### Outward shift of the neighbours and defect formation energy across a set of silicon vacancies in crystals that contain tin

In this section we turn to 9 silicon vacancies in crystals that contain tin, whose outward shift of the neighbours and defect formation energy were calculated with PET-MAD-S 1.6 using UPET 0.3.1 and are set out in the table below.

| crystal | crystal structure | defect | mean outward shift of neighbours (Å) | defect formation energy (eV) |
|---|---|---|---|---|
| Si8GeSn | R3m | Si vacancy (site 8 of 8), cell of 29 atoms | -0.2 | 3.281 |
| Si3Ge2Sn | P3m1 | Si vacancy (next to 3 Si and 1 Sn), cell of 23 atoms | -0.5 | 1.754 |
| SnGeSiC | R3m | Si vacancy, −2% biaxial strain in the (0001) plane, cell of 27 atoms | 0.1 | 2.488 |
| Si2Sn | Imm2 | Si vacancy (next to 2 Si and 2 Sn), cell of 29 atoms | -0.2 | 2.753 |
| Si5Ge2SnC4 | Cm | Si vacancy (site 2 of 5), cell of 23 atoms | -0.4 | 0.183 |
| Si2Ge3Sn | I-4m2 | Si vacancy, +1% biaxial strain in the (001) plane, cell of 53 atoms | -0.3 | 2.488 |
| Si6SnC | R3m | Si vacancy (next to 3 Si and 1 Sn), cell of 31 atoms | -0.3 | 1.478 |
| Si6GeSnC6 | R3m | Si vacancy (site 3 of 6), cell of 41 atoms | 0.4 | 7.204 |
| Si5GeSn2 | P-42m | Si vacancy (next to 1 Ge, 1 Si and 2 Sn), cell of 31 atoms | -0.3 | 2.086 |

- The outward shift of the neighbours broadly follows the defect formation energy, so that crystals whose defect formation energy is higher tend to have an outward shift of the neighbours that is larger too.
- The tendency does not hold everywhere. Compared with the Si vacancy in SnGeSiC, the Si vacancy in Si8GeSn has the higher defect formation energy (3.281 eV against 2.488 eV) but an outward shift of the neighbours that is smaller, -0.2 Å against 0.1 Å.
- Among these crystals the defect formation energy is highest for the Si vacancy in Si6GeSnC6, at 7.204 eV, and lowest for the Si vacancy in Si5Ge2SnC4, at 0.183 eV.

The defect energies assume neutral defects and atoms exchanged with the pure elements.